Density, volume per atom and longitudinal speed of sound of crystals that contain nickel

The density, volume per atom and longitudinal speed of sound given below for 18 crystals that contain nickel were obtained from SevenNet-0 calculations performed with SevenNet 0.13.0.

| crystal | structure | density (g/cm³) | volume per atom (Å³) | longitudinal speed of sound (km/s) |
|---|---|---|---|---|
| ZrTa2NiSi4 | Pm | 8.193 | 15.812 | 5.03 |
| Ti2ZnNiO6 | R3 | 4.985 | 10.519 | 6.74 |
| Al3NiCu | P3m1 | 4.693 | 14.379 | 6.06 |
| Fe2CoNi2Pt3 | Pmm2 | 14.080 | 12.873 | 4.00 |
| Fe2CoNi3Pd2 | C2/m | 9.562 | 12.146 | 4.44 |
| Ti2MnNi3O8 | R-3m | 4.919 | 10.966 | 6.69 |
| Fe2Ni5Pt | Pmmm | 10.712 | 11.631 | 4.88 |
| CoNiPd | P3m1 | 9.806 | 12.646 | 5.35 |
| Ni2PtSi6 | P-3m1 | 6.256 | 14.186 | 5.30 |
| Zr3Ni2RuSi3 | P3m1 | 6.129 | 17.351 | 5.25 |
| FeNi2 | I4/mmm | 8.939 | 10.727 | 4.51 |
| Ni2PtRu3 | Pmma | 12.753 | 13.361 | 4.90 |
| Co2Ni3Cu3 | P4mm | 9.017 | 11.155 | 5.20 |
| CoNi2Cu | Pmm2 | 8.947 | 11.129 | 5.48 |
| Al4NiPtIr2 | Pm | 11.200 | 13.828 | 4.44 |
| NiCu2Ir | Cm | 12.691 | 12.364 | 4.53 |
| NiCu2Ag | P4mm | 9.295 | 13.116 | 4.38 |
| Fe2Co2Ni3Pt | Pmm2 | 10.687 | 11.667 | 4.81 |

The density and the longitudinal speed of sound are inversely correlated in this set: a higher density is mostly accompanied by a lower longitudinal speed of sound. Ni2PtRu3 and NiCu2Ag depart from this trend: Ni2PtRu3 has the higher density (12.753 g/cm³ against 9.295 g/cm³), yet its longitudinal speed of sound is higher (4.90 km/s against 4.38 km/s). Of the crystals listed, 5 contain iron. Their longitudinal speed of sound averages 4.53 km/s, whereas the remaining crystals average 5.33 km/s.